# Calculated maximum atomic spin moment, change in volume per atom and gap between filled and empty levels of vanadium-doped crystals

Each of the 10 vanadium-doped crystals in the table was calculated with r2SCAN in the unnamed code, and the columns give the resulting maximum atomic spin moment, change in volume per atom and gap between filled and empty levels.

```
crystal,crystal structure,defect,max. spin moment of an atom (μB),change in volume (%),gap between filled and empty levels (eV)
AlP,zinc blende,"V-doped, cell of 54 atoms",1.8,0.164,1.16
GaP,zinc blende,"V-doped, cell of 54 atoms",1.8,0.194,1.14
CdCuAgSiTe4,I-4,"V-doped, cell of 40 atoms",1.7,0.282,0.10
SiO2,rutile,"V-doped, cell of 48 atoms",0.9,1.541,1.34
SrSnO3,Imma,"V-doped, cell of 30 atoms",0.9,-2.132,0.78
PbTiO3,P4mm,"V-doped, cell of 40 atoms",0.8,0.309,1.24
ZrTiPb2O6,P4mm,"V-doped, cell of 40 atoms",0.7,-0.399,1.32
Mg3WN4,Pmn2_1,"V-doped, cell of 32 atoms",0.2,-0.890,0.09
MgZnW2O8,P2,"V-doped, cell of 48 atoms",0.2,-0.683,0.00
Sr2ZnMoO6,I4/m,"V-doped, cell of 40 atoms",0.1,-1.502,0.00
```

The largest change in volume per atom in the table belongs to V-doped SiO2 (1.541 %), the smallest to V-doped SrSnO3 (-2.132 %). Crystals with a larger change in volume per atom mostly have a larger gap between filled and empty levels as well, though not without exception. The tendency does not hold for V-doped CdCuAgSiTe4 and V-doped ZrTiPb2O6. With 0.282 % against -0.399 %, V-doped CdCuAgSiTe4 leads in change in volume per atom, while its gap between filled and empty levels of 0.10 eV is smaller than the 1.32 eV of V-doped ZrTiPb2O6.